Calculations with PBE+D3 in VASP 6.6.1 provided the band gap, electron affinity and ionisation energy of 7 films with (010) faces, which are summarized in the table below. The crystal structures used here had been relaxed beforehand with PBEsol.

| crystal | crystal structure | film | band gap (eV) | electron affinity (eV) | ionisation energy (eV) |
|---|---|---|---|---|---|
| AlGa2Sb3(010) | Imm2 | 19.5 Å | 0.512 | 4.05 | 4.6 |
| Al2B3P5(010) | Cm | 6.8 Å | 0.741 | 4.72 | 5.5 |
| Si2GeN4(010) | P2_1/m | 7.4 Å | 1.030 | 4.81 | 5.8 |
| Al2B2PN3(010) | Cm | 6.7 Å | 1.682 | 3.24 | 4.9 |
| Zn2NCl(010) | Pna2_1 | 10.9 Å | 2.184 | 4.05 | 6.2 |
| MgGeN2(010) | Pna2_1 | 16.6 Å | 2.277 | 3.19 | 5.5 |
| SiO2(010) | Cc | 4.4 Å | 5.413 | 2.90 | 8.3 |

Of all entries, AlGa2Sb3(010) shows the smallest band gap, 0.512 eV, and SiO2(010) the largest, 5.413 eV. When the crystals are compared pairwise, the one with the larger electron affinity mostly has the smaller band gap. Against this trend, Si2GeN4(010) has a larger electron affinity than AlGa2Sb3(010) (4.81 eV versus 4.05 eV), and still the band gap of Si2GeN4(010) is larger: 1.030 eV against 0.512 eV. Among the entries, 3 contain aluminium. Their mean band gap is 0.978 eV, compared with 2.726 eV for the rest.